The table below holds 17 crystals that contain ruthenium. Its columns give the mean nearest-neighbour distance and density. The values come from calculations with PET-OMat-S in UPET 0.3.1. Note the difference in origin: the mean atomic mass is set by the formula, while the other values are calculated.

| crystal | structure | mean nearest-neighbour distance (Å) | density (g/cm³) | mean atomic mass (u) |
|---|---|---|---|---|
| Fe3RuC4 | R3 | 1.92 | 7.41 | 39.58 |
| Y2Ru2O7 | Fd-3m | 2.06 | 6.14 | 44.72 |
| CuRuSi2 | P4/mmm | 2.55 | 7.04 | 55.20 |
| RuMo5N6 | P-3m1 | 2.16 | 9.19 | 55.41 |
| Ti2RuSeS2 | C2 | 2.42 | 6.00 | 56.65 |
| Al3CoRu2 | P-3m1 | 2.54 | 7.29 | 57.00 |
| RuN | P-62m | 2.00 | 8.81 | 57.54 |
| RuMoSi2 | Pmm2 | 2.48 | 7.44 | 63.30 |
| FeCo3Ni3Ru | Pmm2 | 2.50 | 9.32 | 63.72 |
| RuSi | NiAs type | 2.43 | 7.48 | 64.58 |
| PdRuSiGe | P2_1 | 2.50 | 8.99 | 77.05 |
| MnRu | WC type | 2.54 | 10.56 | 78.00 |
| Ti2Nb2CoRu3 | Fmmm | 2.69 | 8.82 | 80.46 |
| CuRu2 | P-3m1 | 2.62 | 10.94 | 88.56 |
| Al3Pt2Ru | Cmmm | 2.63 | 11.16 | 95.36 |
| HfCoNiRu | F-43m | 2.64 | 11.64 | 99.30 |
| Ta3Ru | Cmcm | 2.72 | 15.61 | 160.98 |

The mean atomic mass and the mean nearest-neighbour distance tend to go together. A higher mean atomic mass mostly comes with a larger mean nearest-neighbour distance. RuSi and CuRuSi2 do not fit the tendency. RuSi has a higher mean atomic mass (64.58 u, against 55.20 u for CuRuSi2). Its mean nearest-neighbour distance is smaller all the same (2.43 Å, against 2.55 Å). The range of the mean nearest-neighbour distance runs from 1.92 Å for Fe3RuC4 to 2.72 Å for Ta3Ru. Al3CoRu2 and RuN are a useful pair. They share nearly the same mean atomic mass (57.00 u and 57.54 u). Yet their mean nearest-neighbour distance is clearly different (2.54 Å and 2.00 Å).